We calculated the electron mean free path at 300 K, Poisson's ratio, c-axis phonon-limited resistivity at 300 K and shear modulus of 13 crystals that contain vanadium with PBEsol, using the unnamed plane-wave code. The table shows the results.

```
crystal   structure  electron mean free path at 300 K (nm)  Poisson's ratio  c-axis phonon-limited resistivity at 300 K (μΩ cm)  shear modulus (GPa)
VMo7         P4/mmm                                   13.0            0.304                                                 6.5                  122
TaVMoC2         R3m                                    2.8            0.281                                                25.7                  146
Ti2VC3       I4/mmm                                    4.6            0.212                                                23.5                  204
TaVW2        P4/mmm                                   11.0            0.356                                                 6.5                   83
ZrTiVC2         R3m                                    5.3            0.312                                                41.1                   71
Ta2VMo3      P4/mmm                                   13.4            0.358                                                 6.0                   77
V3Mo2          R-3m                                    7.3            0.351                                                11.5                   76
TaNbVN3         P-6                                   14.0            0.259                                                27.1                  175
Ta3VC2         P3m1                                   13.7            0.272                                                24.6                  139
Nb4VC2N3      P-6m2                                    4.4            0.262                                               361.1                  180
VB2          P6/mmm                                    9.9            0.167                                                 6.3                  257
V3Ga2WC2       P3m1                                    6.8            0.236                                                72.2                  129
V6CN2         P-31m                                    4.5            0.285                                                25.9                  141
```

The shear modulus and the Poisson's ratio tend to move in opposite directions: a higher shear modulus usually goes with a lower Poisson's ratio. An exception is TaVMoC2, whose shear modulus of 146 GPa is higher than that of V3Ga2WC2 (129 GPa), while its Poisson's ratio, 0.281, is higher than that of V3Ga2WC2, 0.236. TaVW2 and ZrTiVC2 form another exception: TaVW2 has the higher shear modulus (83 GPa against 71 GPa), but its Poisson's ratio of 0.356 is higher than the 0.312 of ZrTiVC2. The shear modulus ranges from 71 GPa for ZrTiVC2 to 257 GPa for VB2.